The table lists maximum atomic spin moment and maximum gap near the Fermi level for 7 point defects in crystals that contain fluorine, calculated with PBE in GPAW. The crystal structures used here had been relaxed beforehand with r2SCAN.

| crystal | crystal structure | defect | max. spin moment of an atom (μB) | max. gap near the Fermi level (eV) |
|---|---|---|---|---|
| CaMgF4 | P4/mmm | Ag-doped, cell of 24 atoms | 0.56 | 4.8 |
| MgF2 | P3_121 | 16.7% O | 0.52 | 3.8 |
| NaAuF4 | I4/mcm | F vacancy, cell of 23 atoms | 0.51 | 1.6 |
| Al2GaF9 | Cmmm | O-doped, cell of 24 atoms | 0.51 | 3.7 |
| YScF6 | Fm-3m | Zr-doped, cell of 32 atoms | 0.47 | 6.3 |
| SrBrF | P4/nmm | S-doped, cell of 24 atoms | 0.44 | 3.9 |
| Cs3RbF4 | Pm-3m | F vacancy (next to 6 Cs), cell of 31 atoms | 0.01 | 4.7 |

In maximum atomic spin moment, the table spans from the F vacancy in Cs3RbF4, at 0.01 μB, up to Ag-doped CaMgF4, at 0.56 μB. Knowing the maximum atomic spin moment of a crystal in this set says little about its maximum gap near the Fermi level. For MgF2 with 16.7% O and the F vacancy in NaAuF4, the maximum atomic spin moment is nearly equal (0.52 μB against 0.51 μB), whereas the maximum gap near the Fermi level differs markedly (3.8 eV against 1.6 eV).